We calculated the volume per atom and density of 8 crystals that contain rhodium with PET-OMat-S as implemented in UPET 0.3.1, and the table that follows reports the values obtained. The mean atomic mass listed for each crystal follows from its formula alone and does not come from the calculations.

| crystal | structure | volume per atom (Å³) | density (g/cm³) | mean atomic mass (u) |
|---|---|---|---|---|
| DyIn5Rh | P4/mmm | 23.4 | 8.5 | 119.93 |
| RhRu | P4/mmm | 13.9 | 12.2 | 101.99 |
| RhRu4 | R-3m | 13.9 | 12.2 | 101.44 |
| NiCu2Rh | Pmm2 | 12.3 | 9.8 | 72.17 |
| Co11Rh | Pmm2 | 11.1 | 9.3 | 62.60 |
| PtRhO4 | Cmmm | 11.0 | 9.1 | 60.33 |
| RhIrO4 | Cmmm | 10.8 | 9.2 | 59.85 |
| Al4CoNi2Rh | Pmmm | 12.4 | 6.5 | 48.39 |

The mean atomic mass and the volume per atom broadly rise together: crystals whose mean atomic mass is higher usually also have a larger volume per atom. Not all crystals follow the trend, as Co11Rh and Al4CoNi2Rh show. The mean atomic mass is higher for Co11Rh (62.60 u versus 48.39 u), but the volume per atom of Co11Rh, 11.1 Å³, is smaller than that of Al4CoNi2Rh, 12.4 Å³. The volume per atom spans a range from 10.8 Å³ for RhIrO4 up to 23.4 Å³ for DyIn5Rh.